Calculations with PBE in VASP gave the minimum direct gap and surface energy of 11 films that contain oxygen. The table shows the results.

| crystal | crystal structure | film | minimum direct gap (eV) | surface energy (J/m²) |
|---|---|---|---|---|
| GaCuO2(10-10) | P6_3/mmc | 13.1 Å | 0.99 | 0.6 |
| YTaO4(010) | C2/c | 5.5 Å | 4.04 | 1.2 |
| TiO2(001) | Pbcn | 4.9 Å | 2.50 | 0.8 |
| AlPO4(001) | P2_1 | 4.5 Å | 5.54 | 0.5 |
| KCaCO3F(11-20) | P-6m2 | 5.2 Å | 3.84 | 0.4 |
| InHO2(100) | Pmn2_1 | 10.0 Å | 1.56 | 1.1 |
| MgBeO2(11-20) | P3m1 | 4.5 Å | 3.27 | 0.8 |
| MgO(110) | zinc blende | 9.8 Å | 3.03 | 1.3 |
| AlGaO3(100) | C2/m | 17.9 Å | 3.14 | 0.4 |
| VAlO4(100) | I-4m2 | 5.5 Å | 0.85 | 0.6 |
| MgCd2O3(11-20) | P3m1 | 8.7 Å | 0.98 | 0.7 |

The mean surface energy is 0.5 J/m² for the 3 crystals that contain aluminium. It is 0.9 J/m² for the remaining ones. There is no clear trend between the minimum direct gap and the surface energy among these crystals.